For 7 arsenic-doped crystals, distance to the site's neighbours and change in volume per atom were calculated with PET-OMat-S using UPET. The results are given below.

```
crystal	crystal structure	defect	mean distance to neighbours (Å)	change in volume (%)
ThS2	Pnma	As-doped, cell of 24 atoms	3.2157	0.883
Sn2TeSe	R-3m	As-doped, cell of 28 atoms	2.9353	-0.897
HgTe	zinc blende	As-doped, cell of 32 atoms	2.8493	0.326
SiSn	P3m1	As-doped, cell of 36 atoms	2.5808	-1.004
MgCdSeS	Pmm2	As-doped, cell of 32 atoms	2.5731	1.300
CrCo2Si	Heusler	As-doped, cell of 32 atoms	2.4680	0.875
Si4Ge2SnC3	R3m	As-doped, cell of 30 atoms	2.3425	0.306
```

From these data, no systematic connection between change in volume per atom and distance to the site's neighbours can be stated. Mean change in volume per atom: -0.532 % for the 3 crystals that contain tin, 0.846 % for the remaining crystals.